Listed below are the minimum direct gaps of 8 crystals of space group R3m, as calculated using AM05 and the ABINIT 10.8.3 code. These calculations were performed on structures relaxed earlier with PBEsol. Unlike the other columns, the mean atomic mass is determined by the formula alone and is not a result of the calculations.

```
crystal	mean atomic mass (u)	minimum direct gap (eV)
MgZnAl3GaO8	26	3.982
B5As2P3	30	2.600
Al2AsP	40	2.162
CsPbCl3	89	1.908
GaInP2	62	0.705
AlInAs2	73	0.543
InAlSb2	96	0.435
GaInN2	53	0.262
```

The data indicate an inverse tendency: where the minimum direct gap is larger, the mean atomic mass is mostly lower. Not all crystals follow this pattern. The minimum direct gap is larger for CsPbCl3 (1.908 eV) than for GaInN2 (0.262 eV), whereas the mean atomic mass of CsPbCl3 (89 u) is higher than that of GaInN2 (53 u). Among the crystals considered, MgZnAl3GaO8 has the largest minimum direct gap (3.982 eV) and GaInN2 the smallest (0.262 eV).